**Results for point defects in crystals that contain tellurium: maximum atomic spin moment and outward shift of the neighbours**

The maximum atomic spin moment and outward shift of the neighbours of 12 point defects in crystals that contain tellurium are listed below. They were computed with VASP, using PBEsol.

| crystal | crystal structure | defect | max. spin moment of an atom (μB) | mean outward shift of neighbours (Å) |
|---|---|---|---|---|
| NaSbTeSe | R3m | Sb-on-Na antisite, cell of 28 atoms | 0.001 | -0.13 |
| SnPbTe2 | R-3m | Te-on-Pb antisite, cell of 28 atoms | 0.001 | -0.08 |
| Sn2TeSe | R-3m | Se vacancy, cell of 27 atoms | 0.004 | -0.23 |
| GeTe | R3m | Ge-on-Te antisite, cell of 32 atoms | 0.004 | -0.28 |
| Sb2Te2Se | – | Sb vacancy, sheet, cell of 34 atoms | 0.055 | -0.07 |
| LaTeCl | Pnma | La vacancy, cell of 23 atoms | 0.194 | 0.06 |
| MgTe | wurtzite | Mg vacancy, cell of 35 atoms | 0.198 | -0.20 |
| AlInTeC | R3m | Al vacancy, cell of 27 atoms | 0.408 | 0.38 |
| TeSO6 | R-3 | Te vacancy, cell of 31 atoms | 0.529 | 0.13 |
| V2NiTe2O10 | P-1 | O vacancy (next to 1 Ni and 2 Te), cell of 29 atoms | 1.455 | 0.01 |
| CrGeTe3 | – | Te-on-Cr antisite, sheet, cell of 30 atoms | 2.864 | 0.27 |
| Mn3Te2Se | P-3m1 | Te-on-Se antisite, cell of 24 atoms | 3.929 | 0.13 |

The table shows a link between the two properties. A larger maximum atomic spin moment mostly comes with a larger outward shift of the neighbours. Compare the Te-on-Se antisite in Mn3Te2Se with the Al vacancy in AlInTeC. The maximum atomic spin moment is larger for the Te-on-Se antisite in Mn3Te2Se (3.929 μB) than for the Al vacancy in AlInTeC (0.408 μB). Still, the outward shift of the neighbours of the Te-on-Se antisite in Mn3Te2Se is smaller, at 0.13 Å against 0.38 Å. The same holds for the Se vacancy in Sn2TeSe and the Sb-on-Na antisite in NaSbTeSe. The maximum atomic spin moment of the Se vacancy in Sn2TeSe is 0.004 μB, and that of the Sb-on-Na antisite in NaSbTeSe is 0.001 μB. So the Se vacancy in Sn2TeSe has the larger maximum atomic spin moment. But the outward shift of the neighbours of the Se vacancy in Sn2TeSe is smaller, with -0.23 Å against -0.13 Å.